**Table of density and lattice parameter a for crystals of space group Pbca**

Listed here are density and lattice parameter a for 6 crystals of space group Pbca. The values were obtained from calculations with r2SCAN+rVV10 in the unnamed code. The mean atomic mass is derived from the chemical formula rather than from the calculations.

| crystal | density (g/cm³) | mean atomic mass (u) | a (Å) |
|---|---|---|---|
| H4SeC7 | 2.054 | 13.92 | 6.37 |
| PdS2 | 4.955 | 56.85 | 5.48 |
| CuF2 | 5.296 | 33.85 | 4.65 |
| AgF2 | 5.953 | 48.62 | 5.20 |
| ZnSb | 6.463 | 93.57 | 6.18 |
| NiSe2 | 7.050 | 72.21 | 5.87 |

In general, the density is higher where the mean atomic mass is higher. One exception is given by PdS2 and CuF2, with values of mean atomic mass of 56.85 u and 33.85 u and values of density of 4.955 g/cm³ and 5.296 g/cm³. Here the crystal with the higher mean atomic mass, PdS2, has the lower density. That PdS2 is less dense than CuF2 despite heavier atoms is due to the room the atoms take up. Each occupies 19.05 Å³, compared with 10.61 Å³ in CuF2, and density is mean atomic mass over volume per atom. Of the listed crystals, NiSe2 has the highest density, at 7.050 g/cm³, and H4SeC7 the lowest, at 2.054 g/cm³.